Calculated minimum direct gap and ionisation energy of films with (110) faces

Using GPAW 26.7.0 with PBE+D3, minimum direct gap and ionisation energy were computed for 6 films with (110) faces, and these values make up the table below. These values were computed on structures relaxed beforehand with r2SCAN.

\begin{tabular}{lrrrr}
\hline
crystal & crystal structure & film & minimum direct gap (eV) & ionisation energy (eV) \\
\hline
SiO2(110) & rutile & 5.9 Å & 4.21 & 7.95 \\
InAs(110) & zinc blende & 8.6 Å & 0.94 & 4.80 \\
MgSnAs2(110) & I-42d & 4.3 Å & 1.34 & 5.42 \\
AlN(110) & zinc blende & 12.4 Å & 3.00 & 5.61 \\
SiGeO4(110) & C222\_1 & 14.9 Å & 4.36 & 8.18 \\
AgGaS2(110) & I-42d & 6.1 Å & 2.05 & 5.96 \\
\hline
\end{tabular}

The minimum direct gap ranges from 0.94 eV for InAs(110) up to 4.36 eV for SiGeO4(110). If the rows are compared pairwise, the one with the larger minimum direct gap usually also has the higher ionisation energy. Against the tendency, AlN(110) combines a larger minimum direct gap than AgGaS2(110) (3.00 eV against 2.05 eV) with an ionisation energy that is lower (5.61 eV against 5.96 eV).